Computed density, density of states near the Fermi level and mean nearest-neighbour distance of selected crystals that contain germanium

Below are the density, density of states near the Fermi level and mean nearest-neighbour distance of 13 crystals that contain germanium. The values are results of HISS calculations carried out with the unnamed plane-wave code. Unlike the other columns, the mean atomic mass is not calculated but taken from the formula.

| crystal | structure | density (g/cm³) | DOS within 0.2 eV of the Fermi level (states/eV per atom) | mean nearest-neighbour distance (Å) | mean atomic mass (u) |
|---|---|---|---|---|---|
| WGe2 | I4/mmm | 12.4 | 0.08 | 2.65 | 109.70 |
| Ti2W2SiGe | P4mm | 10.0 | 0.46 | 2.55 | 94.02 |
| Pd4SiGe | P4/mmm | 9.3 | 0.22 | 2.46 | 87.73 |
| CoGe2 | fluorite | 8.0 | 0.34 | 2.39 | 68.06 |
| TiTaSi3Ge | C2 | 7.4 | 0.18 | 2.53 | 64.28 |
| V3Ge | Pm-3n | 7.2 | 0.73 | 2.42 | 56.36 |
| Ti2Mo2SiGe | P4mm | 7.0 | 0.43 | 2.54 | 64.72 |
| HfTiSi3Ge | C2 | 7.0 | 0.26 | 2.59 | 63.87 |
| TiNbSi3Ge | C2 | 5.7 | 0.18 | 2.54 | 49.61 |
| TiGe | NiAs type | 5.7 | 0.24 | 2.60 | 60.25 |
| BaGe2 | CdI2 type | 5.7 | 0.07 | 2.83 | 94.20 |
| ZrTiSi3Ge | C2 | 5.3 | 0.26 | 2.60 | 49.33 |
| Sc2Al4FeGe2 | I4/mmm | 4.4 | 0.32 | 2.55 | 44.33 |

A higher mean atomic mass usually goes together with a higher density in this table. The trend is broken by BaGe2 and TiTaSi3Ge. With 94.20 u, BaGe2 has a higher mean atomic mass than TiTaSi3Ge with 64.28 u, but the density of BaGe2 (5.7 g/cm³) is lower than that of TiTaSi3Ge (7.4 g/cm³). BaGe2 is the less dense of the two even though its atoms are heavier. The reason is that they take up more room: the volume per atom is 27.5 Å³ for BaGe2 against 14.4 Å³ for TiTaSi3Ge. Although Ti2W2SiGe and BaGe2 are close in mean atomic mass, at 94.02 u and 94.20 u, their density values of 10.0 g/cm³ and 5.7 g/cm³ are clearly different.